### Cohesive energies of crystals of three elements, calculated values

Using r2SCAN in VASP, we calculated the cohesive energies of 11 crystals of three elements, which the table below summarizes. The calculations start from structures previously relaxed with r2SCAN+D3(BJ). Mean atomic masses are obtained from the formula and are not results of the calculations.

| crystal | structure | cohesive energy (eV/atom) | mean atomic mass (u) |
|---|---|---|---|
| Si2TeS3 | Cm | 3.975 | 46.66 |
| SiTeS | Ima2 | 3.687 | 62.58 |
| BiTeI | P3m1 | 2.346 | 154.49 |
| SeCO | R3m | 4.665 | 35.66 |
| SnSeS | P2/m | 3.346 | 76.58 |
| PTeI | P3m1 | 2.226 | 95.16 |
| SiSeS | P2/m | 3.866 | 46.37 |
| TeCO | R3m | 4.364 | 51.87 |
| SbTeI | P3m1 | 2.283 | 125.42 |
| CSO | R3m | 4.986 | 20.02 |
| AsTeI | P3m1 | 2.250 | 109.81 |

A higher cohesive energy is, in most cases, accompanied by a lower mean atomic mass. BiTeI departs from this trend. Its cohesive energy is higher than that of PTeI (2.346 eV/atom against 2.226 eV/atom), yet its mean atomic mass is higher (154.49 u against 95.16 u). The cohesive energy is highest for CSO (4.986 eV/atom) and lowest for PTeI (2.226 eV/atom).